Listed below are 19 films that contain nitrogen. Their work function and surface energy were calculated in GPAW 26.7.0 with r2SCAN.

| crystal | crystal structure | film | work function (eV) | surface energy (J/m²) |
|---|---|---|---|---|
| NbAlN2(11-20) | R-3m | 7.2 Å | 3.38 | 2.9 |
| TaWN2(100) | Imm2 | 8.7 Å | 4.61 | 2.4 |
| HfMoN2(11-20) | P-6m2 | 5.9 Å | 4.01 | 2.4 |
| Ti2VMoN2(100) | Imm2 | 8.0 Å | 3.54 | 2.0 |
| HfTiCN(110) | P4/mmm | 8.8 Å | 3.03 | 1.6 |
| V2SiS2N2(11-20) | P-6m2 | 4.5 Å | 5.93 | 1.5 |
| TiMoN2(10-10) | P-3m1 | 4.9 Å | 4.32 | 1.9 |
| MgReN2(11-20) | P6_3/mmc | 4.3 Å | 4.05 | 1.8 |
| TaN(11-20) | WC type | 5.9 Å | 4.54 | 3.3 |
| CaN2(100) | I4/mmm | 8.9 Å | 2.52 | 0.7 |
| Ti3CN2(010) | Cmmm | 19.1 Å | 3.32 | 1.7 |
| ZrTi2CN2(110) | I4/mmm | 8.8 Å | 2.87 | 1.2 |
| P3N5(100) | Imm2 | 6.5 Å | 6.76 | 3.8 |
| HfN(10-10) | NiAs type | 5.4 Å | 3.98 | 2.1 |
| ZrN(001) | rock salt | 6.8 Å | 2.07 | 1.6 |
| Zr2NbCN2(010) | Imm2 | 9.0 Å | 2.59 | 1.5 |
| Ti2VN3(001) | I4/mmm | 6.3 Å | 2.88 | 1.2 |
| ZrTiCN(110) | P4/mmm | 11.2 Å | 3.03 | 1.4 |
| HfTi2CN2(010) | Immm | 6.6 Å | 2.82 | 1.5 |

P3N5(100) tops the table in work function with 6.76 eV, and ZrN(001) comes last with 2.07 eV. Work function and surface energy tend to rise together in this table. An exception is V2SiS2N2(11-20): its work function is larger than that of NbAlN2(11-20) (5.93 eV against 3.38 eV), yet its surface energy is lower (1.5 J/m² against 2.9 J/m²). Averaged over the 4 crystals that contain zirconium, work function is 2.64 eV. The remaining crystals average 3.98 eV.